In the following table, 11 crystals of three elements are compared by their volume per atom and density. These values come from calculations with PBE in VASP.

```
crystal,structure,volume per atom (Å³),density (g/cm³)
LiGaO,P4/mmm,16.1,3.2
Ga3AlAs4,P1,23.7,4.7
LuTi3F,Pm-3m,17.1,6.6
GaIn3As4,P-4m2,28.2,5.3
Ta3NbAl16,Cm,16.6,5.3
K3ScSi,Pm-3m,64.6,1.0
Zn2CdSe3,P-3m1,20.8,6.4
TaCl3F,Immm,26.4,3.9
Mg3ZnO4,P4/mmm,9.7,4.3
Y3VCo,Pm-3m,27.4,4.6
Ca2Ta3O,P4mm,18.4,9.6
```

Among these crystals, the density is highest for Ca2Ta3O (9.6 g/cm³) and lowest for K3ScSi (1.0 g/cm³). Comparing the density with the volume per atom does not show a clear pattern in this table. The relation used here is that density is mean atomic mass over volume per atom. When these are expressed in u and Å³, the ratio times 1.6605 gives the density in g/cm³.